# Survey of maximum shift of a host atom and defect formation energy across point defects in crystals that contain boron

Listed below are the maximum shift of a host atom and defect formation energy of 7 point defects in crystals that contain boron, as obtained from calculations at the PBE level with Quantum ESPRESSO 7.5.

| crystal | crystal structure | defect | max. shift of a host atom (Å) | defect formation energy (eV) |
|---|---|---|---|---|
| Al5BP6 | Cm | H interstitial, cell of 37 atoms | 0.67 | 0.23 |
| B3AsN2 | Imm2 | H interstitial, cell of 31 atoms | 0.56 | 1.38 |
| AlB2N3 | Cmc2_1 | N interstitial, cell of 49 atoms | 0.55 | 4.27 |
| B2PN | R3m | P-on-B antisite (next to 3 N and 1 P), cell of 28 atoms | 0.38 | 2.33 |
| Ta3B2 | P4/mbm | C interstitial, cell of 31 atoms | 0.29 | 1.81 |
| BN | I-4m2 | B-on-N antisite, −2% biaxial strain in the (001) plane, cell of 32 atoms | 0.15 | 10.17 |
| BAs | zinc blende | B vacancy, cell of 31 atoms | 0.01 | 2.38 |

The defect formation energy ranges from 0.23 eV for the H interstitial in Al5BP6 to 10.17 eV for the B-on-N antisite in BN. On the whole, a larger maximum shift of a host atom is accompanied by a lower defect formation energy.

The N interstitial in AlB2N3 and the C interstitial in Ta3B2 go against this tendency. The N interstitial in AlB2N3 has the larger maximum shift of a host atom of the two (0.55 Å against 0.29 Å). Yet its defect formation energy is higher: 4.27 eV against 1.81 eV. The mean defect formation energy is 4.54 eV for the 4 entries that contain nitrogen and 1.47 eV for all other entries.

The defects are neutral, and their energies refer to atoms exchanged with the pure elements.